Ionisation energy, electron affinity and minimum direct gap of films with (110) faces

The table contains 9 films with (110) faces. For each crystal it shows the ionisation energy, electron affinity and minimum direct gap, calculated with HSE06@PBE in GPAW. The crystal structures were relaxed beforehand with a different method, LDA.

| crystal | crystal structure | film | ionisation energy (eV) | electron affinity (eV) | minimum direct gap (eV) |
|---|---|---|---|---|---|
| CaF2(110) | fluorite | 9.4 Å | 8.4 | 0.78 | 7.633 |
| SrO(110) | rock salt | 7.2 Å | 4.3 | 1.16 | 3.259 |
| CaO(110) | rock salt | 13.3 Å | 4.9 | 1.20 | 3.654 |
| LiSi2N3(110) | Cmc2_1 | 4.6 Å | 6.1 | 1.56 | 4.765 |
| KNa2TlH4(110) | – | 10 Å, Tl at the surface | 3.8 | 1.61 | 2.190 |
| K2Se3(110) | Cmc2_1 | 6.0 Å | 4.8 | 2.47 | 2.297 |
| PbSe(110) | rock salt | 4.4 Å | 5.1 | 3.04 | 2.281 |
| SiO2(110) | rutile | 5.9 Å | 9.5 | 3.25 | 6.208 |
| NbBO4(110) | I4_1/amd | 6.5 Å | 9.0 | 4.20 | 4.963 |

Crystals with a higher ionisation energy mostly have a larger minimum direct gap as well. This is a tendency, not a strict rule. Compare PbSe(110) and SrO(110). PbSe(110) has the higher ionisation energy, 5.1 eV against 4.3 eV. Its minimum direct gap, however, is smaller: 2.281 eV against 3.259 eV. Among these crystals, the ionisation energy ranges from 3.8 eV for KNa2TlH4(110) to 9.5 eV for SiO2(110).